# A survey of films that contain gallium by calculated band gap, electron affinity and ionisation energy

In what follows, 11 films that contain gallium are compared by their band gap, electron affinity and ionisation energy, all calculated with HSE06@PBE in GPAW. All structures had first been relaxed with PBEsol.

\begin{tabular}{lrrrrr}
\hline
crystal & crystal structure & film & band gap (eV) & electron affinity (eV) & ionisation energy (eV) \\
\hline
LiGaO2(11-20) & R-3m & 7.3 Å & 4.1 & 3.022 & 7.14 \\
Al2GaN3(100) & Cmc2\_1 & 9.4 Å & 3.9 & 2.842 & 6.78 \\
Ga2S3(010) & Cc & 6.4 Å & 3.1 & 3.665 & 6.76 \\
GaAlN2(11-20) & R3m & 4.7 Å & 2.6 & 3.622 & 6.24 \\
Al4GaP5(100) & Imm2 & 5.8 Å & 1.0 & 4.987 & 6.03 \\
Ga2Se3(010) & – & 12 Å, Se at the surface & 2.1 & 3.778 & 5.92 \\
GaAgTeSe(010) & Cc & 12.9 Å & 1.9 & 3.951 & 5.83 \\
Ga5AsP4(010) & Cm & 5.8 Å & 1.0 & 4.740 & 5.74 \\
Ga5InAs6(10-10) & P31m & 6.1 Å & 1.5 & 4.220 & 5.73 \\
AlGa4As5(100) & Imm2 & 6.0 Å & 0.8 & 4.663 & 5.43 \\
Ga5As2P3(110) & – & 10 Å, As at the surface & 1.4 & 3.996 & 5.40 \\
\hline
\end{tabular}

With 4.1 eV, LiGaO2(11-20) has the largest band gap in the table, and AlGa4As5(100) has the smallest, at 0.8 eV. Broadly, the band gap and the electron affinity move in opposite directions, with some exceptions. An exception appears with Al4GaP5(100) and AlGa4As5(100). Although Al4GaP5(100) has the larger band gap (1.0 eV against 0.8 eV), its electron affinity of 4.987 eV is larger than the 4.663 eV of AlGa4As5(100). For the 4 crystals that contain arsenic, the band gap averages 1.2 eV, whereas the other crystals average 2.7 eV.